For 8 point defects in crystals that contain magnesium, we calculated the maximum atomic spin moment and maximum gap near the Fermi level with PBE in GPAW 26.7.0, and the results are listed in the table. The structures used here had already been relaxed with another method, r2SCAN.

| crystal | crystal structure | defect | max. spin moment of an atom (μB) | max. gap near the Fermi level (eV) |
|---|---|---|---|---|
| Mg2VBr6 | P-31m | 16.7% Se | 2.0 | 0.479 |
| Na2MgC2O6 | R-3 | Pb-doped, cell of 44 atoms | 0.1 | 2.576 |
| MgF2 | P3_121 | 16.7% O | 0.5 | 3.827 |
| Mg3Se2S | I-4m2 | 10% Sb | 0.3 | 1.399 |
| MgSiO3 | R3c | Si vacancy, cell of 39 atoms | 0.3 | 5.397 |
| Mg5ZnO6 | P31m | Mg vacancy (site 2 of 2), cell of 35 atoms | 0.2 | 2.897 |
| CaMgF4 | P4/mmm | Ag-doped, cell of 24 atoms | 0.6 | 4.763 |
| Mg3Te2Se | I-4m2 | 16.7% Mn | 4.2 | 1.650 |

The maximum atomic spin moment and the maximum gap near the Fermi level of these crystals do not follow each other in any clear way. The 3 crystals that contain oxygen have a mean maximum atomic spin moment of 0.2 μB. For the others the mean is 1.5 μB.